# Calculated maximum atomic spin moment and band gap on the k-point mesh of crystals that contain iron

Using VASP 6.6.1 at the r2SCAN level, we obtain the maximum atomic spin moment and band gap on the k-point mesh of 9 crystals that contain iron, listed in the table. We first relax all structures with PBE+U and then run the calculations on them. Zero stands for any gap under 0.1 eV. We take the mean atomic mass directly from the formula, not from the calculations.

| crystal | structure | mean atomic mass (u) | max. spin moment of an atom (μB) | gap on the k-point mesh (eV) |
|---|---|---|---|---|
| KVFeO4 | Cmcm | 30 | 3.6 | 1.0 |
| FeWO4 | P2/c | 51 | 3.7 | 0.5 |
| Ta2Fe2O7 | I4_1/amd | 53 | 3.7 | 1.0 |
| Cs2TiFe3F12 | C2/m | 39 | 3.8 | 0.1 |
| TiCdFe2O6 | R3 | 37 | 4.0 | 1.6 |
| Sr3InFeO6 | R-3c | 48 | 4.1 | 1.8 |
| FePbPO5 | C2/m | 47 | 4.1 | 1.6 |
| LiZrFeO4 | Imma | 31 | 4.1 | 1.3 |
| Rb3V2FeO8 | P-3m1 | 39 | 4.2 | 1.8 |

The maximum atomic spin moment spans from 3.6 μB for KVFeO4 to 4.2 μB for Rb3V2FeO8. The table shows a tendency for the band gap on the k-point mesh to increase with the maximum atomic spin moment. Cs2TiFe3F12 departs from this tendency. Its maximum atomic spin moment is larger than that of KVFeO4 (3.8 μB against 3.6 μB), but its band gap on the k-point mesh is smaller (0.1 eV against 1.0 eV).